**Comparing mean nearest-neighbour distance and minimum direct gap among sheets that contain oxygen**

For 8 sheets that contain oxygen, we collect here the mean nearest-neighbour distance and minimum direct gap as calculated with PBE+D3(BJ) using VASP 6.6.1.

| crystal | form | mean nearest-neighbour distance (Å) | minimum direct gap (eV) |
|---|---|---|---|
| Ge2CO2 | single layer | 1.8474 | 1.711 |
| ZnSn7O8 | single layer | 2.1517 | 2.675 |
| ZnSn5O6 | single layer | 2.1432 | 2.614 |
| HfO2 | 2 layers | 2.0997 | 4.979 |
| WO2 | single layer | 2.0537 | 1.909 |
| TaVO5 | single layer | 1.7940 | 2.159 |
| SnPbO2 | 5 layers | 2.2786 | 1.605 |
| AlClO | single layer | 2.0145 | 6.153 |

The mean nearest-neighbour distance does not follow the minimum direct gap in any clear way across this set. Among these crystals, AlClO has the largest minimum direct gap at 6.153 eV, while SnPbO2 has the smallest at 1.605 eV.